**Crystals that contain platinum: formation energy and density of states near the Fermi level**

For 16 crystals that contain platinum, the table gives the formation energy and density of states near the Fermi level. The calculations used PBE as implemented in GPAW 26.7.0. Mean atomic masses are taken from the formulas, not from the calculations.

| crystal | mean atomic mass (u) | formation energy (eV/atom) | DOS within 0.2 eV of the Fermi level (states/eV per atom) |
|---|---|---|---|
| Pd2Pt (CdI2 type) | 135.97 | −0.016 | 2.042 |
| Pt2B (P6_3/mmc) | 133.66 | −0.169 | 0.574 |
| NiPt2IrGe2 (P-4m2) | 131.06 | −0.292 | 0.382 |
| CoNi3PdPt3 (Pmm2) | 115.83 | −0.050 | 1.346 |
| PtAs2 (P-3m1) | 114.97 | −0.177 | 0.458 |
| NiPtRu2 (P2/m) | 113.98 | 0.115 | 1.556 |
| Fe2CoNi2Pt3 (Pmm2) | 109.16 | −0.166 | 0.637 |
| NiPtGe (I-4m2) | 108.80 | −0.293 | 0.327 |
| NiPtGe2 (Pmc2_1) | 99.76 | −0.393 | 0.283 |
| Al4Pt3Rh (R3) | 99.51 | −0.985 | 0.465 |
| NiPt4Si5 (P3m1) | 97.94 | −0.460 | 0.371 |
| AlNiPt (P3m1) | 93.58 | −0.426 | 0.665 |
| Li2PtSb (F-43m) | 82.68 | −0.667 | 0.313 |
| Ni5Pt (Pmmm) | 81.42 | −0.016 | 1.611 |
| VCoPt2Si4 (Pm) | 76.55 | −0.486 | 0.556 |
| Ti2PdPtSi4 (Pm) | 63.70 | −0.487 | 0.361 |

- The density of states near the Fermi level and the formation energy tend to rise together.
- The tendency does not hold for Al4Pt3Rh and NiPtGe2. Although the density of states near the Fermi level of Al4Pt3Rh is higher (0.465 states/eV per atom against 0.283 states/eV per atom), its formation energy is lower (−0.985 eV/atom against −0.393 eV/atom).
- The density of states near the Fermi level of PtAs2 (0.458 states/eV per atom) is close to that of Al4Pt3Rh (0.465 states/eV per atom). The formation energy, however, is −0.177 eV/atom for PtAs2 and −0.985 eV/atom for Al4Pt3Rh.